### Crystals that contain lanthanum: formation energy and mean nearest-neighbour distance

For this report, the formation energy and mean nearest-neighbour distance of 12 crystals that contain lanthanum were calculated with rev-vdW-DF2 using VASP 6.6.1, and the results are collected in the following table. While the other values come from the calculations, the mean atomic mass is fixed by the formula of each crystal. However, such calculations say nothing about whether all of these crystals can be made, and some exist only as theoretical structures.

| crystal | formation energy (eV/atom) | mean nearest-neighbour distance (Å) | mean atomic mass (u) |
|---|---|---|---|
| La2GeI2 (R-3m) | -1.49 | 3.16 | 120.85 |
| LaGe2SbTe5 (P3m1) | -0.47 | 3.02 | 115.99 |
| La4SnPb3O4 (I4mm) | -2.29 | 2.66 | 113.33 |
| La2AlAuSe5 (P3m1) | -1.12 | 2.75 | 99.63 |
| LaNi2Sn2 (I4/mmm) | -0.55 | 2.70 | 98.74 |
| La2GeCl2 (R-3m) | -1.81 | 2.97 | 84.27 |
| LaAl3Hg (I4mm) | -0.43 | 2.76 | 84.09 |
| LaNi2As2 (I4/mmm) | -0.85 | 2.54 | 81.23 |
| Na2La2NCl5 (I4/mmm) | -1.82 | 2.74 | 51.51 |
| LaMnO3 (cubic perovskite) | -2.84 | 2.09 | 48.37 |
| LaScO3 (Pnma) | -3.79 | 2.16 | 46.37 |
| CaLaC12 (P4/mmm) | 1.47 | 1.55 | 23.08 |

At 3.16 Å, the mean nearest-neighbour distance of La2GeI2 is the largest in the table, whereas CaLaC12 has the smallest mean nearest-neighbour distance, with 1.55 Å. In most cases, the crystals with a higher mean atomic mass are also the ones whose mean nearest-neighbour distance is larger, so the two properties tend to rise together. One exception can be seen when comparing La4SnPb3O4 with LaAl3Hg. Although La4SnPb3O4 has the higher mean atomic mass (113.33 u against 84.09 u), its mean nearest-neighbour distance of 2.66 Å is smaller than that of LaAl3Hg, which is 2.76 Å.